For 14 crystals that contain cobalt, the maximum zone-centre phonon frequency without LO shift, formation energy and Debye temperature were calculated with MACE-MPA-0 using MACE, and the results are collected in the following table. As for the mean atomic mass, it follows from the formula rather than from the calculations.

```
crystal	max. phonon at Γ, no LO shift (cm⁻¹)	formation energy (eV/atom)	elastic Debye temperature (K)	mean atomic mass (u)
LaTaCoAu (Amm2)	172.85	-0.045	169.45	143.9
Co3Se4 (Fd-3m)	250.77	-0.286	303.83	70.4
CoCuPt2 (Pmmm)	204.73	-0.116	321.91	128.2
CoNiPt2 (Pmm2)	215.58	-0.059	322.22	126.9
Fe3Co4Pt5 (Pmmm)	217.76	-0.161	367.50	114.9
CoCu5 (P2/m)	236.93	0.085	367.86	62.8
CoNiRuSi6 (I4mm)	359.81	-0.403	383.79	43.0
CoRuH3 (Cmcm)	1358.20	0.154	396.01	32.6
ScMnCo (Amm2)	284.72	-0.277	396.91	52.9
Al4CoPtRh2 (Cmmm)	356.33	-0.928	412.73	71.0
CoIrSi2 (Pmc2_1)	412.29	-0.607	418.94	76.8
Al4Co3Ni4 (P3m1)	362.88	-0.330	422.22	47.2
Al8CoNi7 (Pmmm)	354.13	-0.650	514.58	42.9
Al2CoNi (Heusler)	331.59	-0.609	541.42	42.9
```

With 541.42 K, Al2CoNi shows the highest Debye temperature of the set, whereas LaTaCoAu, at 169.45 K, shows the lowest Debye temperature. A tendency can be seen for the maximum zone-centre phonon frequency without LO shift to be higher in crystals whose Debye temperature is higher.

An exception to the tendency is found in Al2CoNi and CoRuH3, where the Debye temperature is higher for Al2CoNi (541.42 K versus 396.01 K) while the maximum zone-centre phonon frequency without LO shift of Al2CoNi is lower (331.59 cm⁻¹ versus 1358.20 cm⁻¹). For CoRuH3, the Debye temperature is 396.01 K and the maximum zone-centre phonon frequency without LO shift is 1358.20 cm⁻¹. For ScMnCo, the Debye temperature is nearly the same at 396.91 K, while the maximum zone-centre phonon frequency without LO shift is clearly different at 284.72 cm⁻¹. The 4 crystals that contain aluminium have a mean Debye temperature of 472.74 K, the others one of 344.84 K.